## Maximum zone-centre phonon frequency without LO shift, density, minimum direct gap and minimum optical phonon frequency of crystals that contain tellurium

This table gathers 8 crystals that contain tellurium and gives the maximum zone-centre phonon frequency without LO shift, density, minimum direct gap and minimum optical phonon frequency of each, as PBEsol predicts them in VASP.

```
crystal     structure  max. phonon at Γ, no LO shift (cm⁻¹)  density (g/cm³)  minimum direct gap (eV)  min. optical phonon at Γ (cm⁻¹)
TeO2         P4_12_12                                   725            6.125                     2.93                            63.84
BaSrMgTeO6      F-43m                                   747            6.099                     2.27                           -45.49
GaCuTe2         I-42d                                   205            6.017                     0.35                            55.04
Zn3CdTe4         P3m1                                   193            5.771                     0.89                            26.98
MgZnAl4Te8      F-43m                                   324            5.198                     0.82                            53.09
Zn2TeS         P6_3mc                                   324            5.137                     0.25                            34.00
KLaTe2           R-3m                                   146            4.772                     2.03                            87.80
K2Cu2TeSe        P4mm                                   163            4.705                     0.42                           -25.37
```

The density ranges from 4.705 g/cm³ for K2Cu2TeSe up to 6.125 g/cm³ for TeO2. Crystals with a higher maximum zone-centre phonon frequency without LO shift mostly have a higher density as well. The trend does not hold for Zn2TeS and Zn3CdTe4. The maximum zone-centre phonon frequency without LO shift of Zn2TeS (324 cm⁻¹) exceeds that of Zn3CdTe4 (193 cm⁻¹), while the density of Zn2TeS (5.137 g/cm³) is lower than the 5.771 g/cm³ of Zn3CdTe4. The phonon table follows a common convention: it writes imaginary frequencies as negative values. Any such value signals that the structure is not stable as it stands.